### Computed band gaps for crystals that contain oxygen

Below are band gaps of 12 crystals that contain oxygen, calculated with optB86b-vdW using VASP. The structures were relaxed with PBEsol beforehand. Mean atomic mass comes straight from the formula, not from the calculations.

```
crystal        structure  band gap (eV)  mean atomic mass (u)
BaCaW2O8             I-4          4.213                 56.09
Ta2AlRuPb4O12     I4/mmm          0.000                 75.54
SnO2              rutile          1.062                 50.24
SnO2                Pbcn          1.332                 50.24
Ba2SO               R-3m          2.015                 80.68
Li2GeO3           Cmc2_1          3.771                 22.42
K2NbSbO6            Pmm2          0.691                 38.89
LuNbO4             P-4m2          1.371                 55.31
Ba3Sc2O6          I4/mmm          2.005                 54.35
AgAuO2              Cmcm          0.000                 84.21
SiSn3O8             Immm          1.574                 42.68
MnO2              rutile          0.000                 28.98
```

With almost equal mean atomic mass (56.09 u and 55.31 u), BaCaW2O8 and LuNbO4 still differ clearly in band gap (4.213 eV and 1.371 eV). Here the mean atomic mass and the band gap look unrelated. For the 3 entries that contain barium, the band gap averages 2.744 eV. The remaining ones average 1.089 eV.